Results for crystals that contain aluminium: minimum optical phonon frequency and density

Calculations with PET-OMat-S+D3(BJ) in UPET gave the minimum optical phonon frequency and density of the 16 crystals that contain aluminium listed here.

| crystal | structure | min. optical phonon at Γ (cm⁻¹) | density (g/cm³) |
|---|---|---|---|
| YAl2InN4 | P4/mmm | -236 | 5.73 |
| YSc2AlN4 | P4/mmm | -199 | 4.71 |
| LuScAlN3 | Imm2 | -161 | 7.27 |
| Sc2AlInN4 | Pmm2 | -114 | 5.47 |
| AlB5AsN5 | Cm | 36 | 2.51 |
| Ta3Al3N8 | Pm | 38 | 6.62 |
| Al4Sb3As | R3m | 40 | 4.14 |
| AlGa2BAs4 | Pm | 48 | 4.86 |
| Al4Se3S | Cm | 49 | 3.30 |
| Al2InSb2As | Cm | 49 | 4.72 |
| Al2InSbAs2 | I-4m2 | 58 | 4.57 |
| Al4GaP5 | R3m | 64 | 2.73 |
| AlGa3In4N8 | Pm | 72 | 6.25 |
| AlInBN3 | P2_1 | 141 | 5.43 |
| TiAlIrRu | P4mm | 147 | 11.11 |
| InAlN2 | P-4m2 | 204 | 5.49 |

The minimum optical phonon frequency showed no clear dependence on density across the table. The mean minimum optical phonon frequency was -158 cm⁻¹ for the 3 crystals that contain scandium, and 55 cm⁻¹ for the rest.

Of all entries, the minimum optical phonon frequency of InAlN2 was highest (204 cm⁻¹), and that of YAl2InN4 was lowest (-236 cm⁻¹). The density of Sc2AlInN4 (5.47 g/cm³) was close to that of AlInBN3 (5.43 g/cm³). Their minimum optical phonon frequency, however, was clearly different, at -114 cm⁻¹ and 141 cm⁻¹. Negative entries among the phonon frequencies in the table represented imaginary frequencies. They were interpreted to mean that the crystal was not stable in the structure used for the calculation.